# Crystals that contain aluminium: formation energy, mean nearest-neighbour distance, density and density of states near the Fermi level

Here are calculated formation energy, mean nearest-neighbour distance, density and density of states near the Fermi level for 7 crystals that contain aluminium. The calculations were done with PBEsol in VASP.

| crystal | structure | formation energy (eV/atom) | mean nearest-neighbour distance (Å) | density (g/cm³) | DOS within 0.2 eV of the Fermi level (states/eV per atom) |
|---|---|---|---|---|---|
| AlInAu2O4 | R-3m | -1.418 | 2.0423 | 9.755 | 0.1 |
| TiAl6Co | P-6m2 | -0.178 | 2.5034 | 3.592 | 0.4 |
| AlIn5Ni3 | P3m1 | -0.177 | 2.5832 | 7.749 | 0.4 |
| CaAl2In2 | Imm2 | -0.161 | 2.8173 | 4.494 | 0.3 |
| AlNiCu2 | R3m | -0.103 | 2.4716 | 7.428 | 0.4 |
| CaLiAlCu | F-43m | -0.002 | 2.8606 | 3.169 | 0.6 |
| Al3Ga | Cmmm | 0.009 | 2.8359 | 3.818 | 0.4 |

I see a general tendency for a higher formation energy to go with a larger mean nearest-neighbour distance. One case against the trend: for AlNiCu2 the formation energy is -0.103 eV/atom and the mean nearest-neighbour distance is 2.4716 Å, for AlIn5Ni3 the formation energy is -0.177 eV/atom and the mean nearest-neighbour distance is 2.5832 Å. The higher formation energy here comes with the smaller mean nearest-neighbour distance. Formation energy ranges from -1.418 eV/atom for AlInAu2O4 up to 0.009 eV/atom for Al3Ga. For the crystals that contain indium, 3 in all, the formation energy averages -0.585 eV/atom. For the remaining ones it averages -0.068 eV/atom.